This table lists the defect formation energy, density of states near the Fermi level, maximum shift of a host atom and outward shift of the neighbours of 6 point defects in crystals that contain sulfur, as calculated with r2SCAN in VASP.

| crystal | crystal structure | defect | defect formation energy (eV) | DOS within 0.4 eV of the Fermi level (states/eV per atom) | max. shift of a host atom (Å) | mean outward shift of neighbours (Å) |
|---|---|---|---|---|---|---|
| CuAsS | Pnma | S vacancy, cell of 23 atoms | 2.00 | 0.073 | 0.5 | 0.258 |
| NaCu4S4 | P-3m1 | S-on-Cu antisite (3-fold site), cell of 36 atoms | 2.31 | 0.227 | 0.2 | 0.182 |
| Zr2CS | P6_3/mmc | C vacancy, cell of 31 atoms | 3.47 | 0.331 | 0.1 | 0.076 |
| TiS | WC type | Ti-on-S antisite, cell of 36 atoms | 3.09 | 0.412 | 0.2 | 0.101 |
| NiSbS | P2_13 | S-on-Sb antisite, cell of 24 atoms | 0.58 | 0.492 | 0.2 | -0.169 |
| CsCu4S3 | P4/mmm | Cu vacancy, cell of 31 atoms | 0.37 | 0.557 | 0.2 | -0.003 |

Outward shift of the neighbours and density of states near the Fermi level tend to move in opposite directions here: a higher density of states near the Fermi level mostly comes with a smaller outward shift of the neighbours. Compared with the C vacancy in Zr2CS, the Ti-on-S antisite in TiS has the higher density of states near the Fermi level (0.412 states/eV per atom against 0.331 states/eV per atom), yet its outward shift of the neighbours, at 0.101 Å against 0.076 Å, is larger. The largest outward shift of the neighbours in the table belongs to the S vacancy in CuAsS (0.258 Å), the smallest to the S-on-Sb antisite in NiSbS (-0.169 Å). A mean outward shift of the neighbours of 0.146 Å is found for the 3 crystals that contain copper, against 0.003 Å for the others.

For the defect energies, the defects are neutral and the reference for exchanged atoms is the pure elements.